For 16 films with (11-20) faces, surface energy, minimum direct gap and ionisation energy were calculated with LDA in SIESTA 5.4.2 and are given in the table.

```
crystal           crystal structure    film  surface energy (J/m²)  minimum direct gap (eV)  ionisation energy (eV)
GeSn2C(11-20)                   R3m   7.8 Å                   0.78                    0.302                     4.4
NaTlF2(11-20)                  R-3m   7.0 Å                   0.48                    2.842                     5.1
ZnSiN2(11-20)                  P3m1   4.6 Å                   1.92                    1.242                     5.8
MgZn3O4(11-20)                 P3m1   4.8 Å                   1.61                    2.127                     5.8
AlP(11-20)                 wurtzite   3.9 Å                   0.93                    2.343                     5.9
CaZn2Sb2(11-20)               P-3m1   6.6 Å                   0.74                    0.871                     4.0
ZnSe(11-20)                wurtzite   4.0 Å                   0.51                    3.129                     6.2
MgCdTe2(11-20)                 P3m1  11.4 Å                   0.38                    2.032                     5.7
CaBe2As2(11-20)               P-3m1   9.5 Å                   1.05                    1.442                     4.1
AlGaInAs3(11-20)               P3m1   4.1 Å                   0.66                    1.812                     5.4
ScN(11-20)                 P6_3/mmc   9.2 Å                   1.77                    0.679                     3.0
InAs(11-20)                wurtzite   4.3 Å                   0.54                    1.742                     5.4
NaBiF4(11-20)                  R-3m   8.0 Å                   0.52                    3.991                     6.5
KYF4(11-20)                    R-3m   5.9 Å                   0.66                    6.508                     7.8
Ba2PCl(11-20)                  R-3m   9.1 Å                   0.76                    1.256                     2.7
Bi(11-20)                      R-3m   6.8 Å                   0.58                    0.282                     4.5
```

The minimum direct gap ranged from 0.282 eV for Bi(11-20) to 6.508 eV for KYF4(11-20). Where the ionisation energy was higher, the minimum direct gap was mostly larger too. The comparison of Bi(11-20) with Ba2PCl(11-20) ran the other way. With 4.5 eV against 2.7 eV, Bi(11-20) had the higher ionisation energy, yet its minimum direct gap of 0.282 eV was smaller than the 1.256 eV of Ba2PCl(11-20). A mean minimum direct gap of 4.447 eV was found for the 3 crystals that contain fluorine, and of 1.481 eV for the others.